## Computed formation energy and density of states near the Fermi level for a set of crystals that contain niobium

Each row of the table corresponds to one of 8 crystals that contain niobium and gives its formation energy and density of states near the Fermi level. The values were calculated with PBE using Quantum ESPRESSO.

| crystal | structure | formation energy (eV/atom) | DOS within 0.2 eV of the Fermi level (states/eV per atom) |
|---|---|---|---|
| TiNbInC | P-6m2 | -0.6216 | 0.373 |
| HfNb4C5 | R-3m | -0.7023 | 0.260 |
| Nb4BCS2 | P-3m1 | -0.8868 | 0.417 |
| NbV2Ga | Ama2 | -0.1474 | 1.579 |
| TaNb2C3 | P-3m1 | -0.6325 | 0.344 |
| TaNbS8 | P422 | -0.5554 | 0.247 |
| HfNbCr2N2 | P4mm | -0.9344 | 0.398 |
| HfNbO4 | P4/mmm | -2.8173 | 0.781 |

In this table, the density of states near the Fermi level and the formation energy show no clear relation to each other. The formation energy ranges from -2.8173 eV/atom for HfNbO4 up to -0.1474 eV/atom for NbV2Ga. It should be kept in mind that calculations like these cannot tell whether all of the crystals can be made, and some of them have so far existed only on paper.